For each of 16 crystals of space group R3m the table gives elastic constant C44 and Young's modulus from PET-OMat-S calculations run in UPET 0.3.1.

| crystal | C44 (GPa) | Young's modulus (GPa) |
|---|---|---|
| InAu2BiSb2 | 4 | 13 |
| Hg5Te4Se | 12 | 37 |
| CrCuAsBr | 17 | 47 |
| Al4CoAs4Se | 26 | 80 |
| AlGa4Sb2As3 | 29 | 80 |
| Al2Cu2Ag | 30 | 83 |
| Ga4B3Sb7 | 31 | 85 |
| Pb4TeSe2S | 35 | 56 |
| GaIn2B2P5 | 38 | 103 |
| Si4Ge5Sn | 38 | 107 |
| CoNiPtSi3 | 47 | 50 |
| Cr3PO7 | 48 | 93 |
| GaIn4N5 | 52 | 156 |
| Hf2CoNiSi2 | 81 | 191 |
| Sc2AlIn2N5 | 102 | 280 |
| Ti6VC2N5 | 178 | 409 |

The highest Young's modulus belongs to Ti6VC2N5, at 409 GPa, and the lowest Young's modulus to InAu2BiSb2, at 13 GPa. Crystals with a higher elastic constant C44 tend to have a higher Young's modulus.

The tendency fails for CoNiPtSi3 compared with Al2Cu2Ag. Its elastic constant C44 is higher (47 GPa against 30 GPa), but its Young's modulus is lower (50 GPa against 83 GPa). Cr3PO7 is another exception: its elastic constant C44 is higher than that of Si4Ge5Sn (48 GPa against 38 GPa), yet its Young's modulus, 93 GPa, is lower than the 107 GPa of Si4Ge5Sn. The 3 crystals that contain nitrogen have a mean Young's modulus of 282 GPa, the others one of 79 GPa.